Crystals of space group P4/nmm: volumes per atom

The table gives calculated values of the volumes per atom for 10 crystals of space group P4/nmm. The calculations were done in VASP 6.6.1 with PBE. The column with the mean atomic mass follows from the formula alone and is not a calculated result.

\begin{tabular}{lrr}
\hline
crystal & mean atomic mass (u) & volume per atom (Å³) \\
\hline
Ga2P & 57 & 18.08 \\
TmHgCl & 135 & 23.67 \\
TiSi & 38 & 15.23 \\
SnTe & 123 & 33.96 \\
Rb2Sb & 98 & 50.45 \\
ZrTiTe & 89 & 24.63 \\
AuCF & 76 & 12.54 \\
DyMgF & 69 & 19.98 \\
Zn & 65 & 15.95 \\
WO3 & 58 & 14.33 \\
\hline
\end{tabular}

On the whole, the mean atomic mass tends to be higher where the volume per atom is larger. Ga2P and AuCF go against this tendency. Ga2P has the larger volume per atom of the two (18.08 Å³ against 12.54 Å³), but its mean atomic mass (57 u) is lower than that of AuCF (76 u). Likewise, Rb2Sb does not follow the pattern when it is compared with TmHgCl. With 50.45 Å³ for Rb2Sb and 23.67 Å³ for TmHgCl, Rb2Sb has the larger volume per atom, but its mean atomic mass is lower (98 u against 135 u). Of the crystals in the table, Rb2Sb has the largest volume per atom, at 50.45 Å³, and AuCF has the smallest volume per atom, at 12.54 Å³.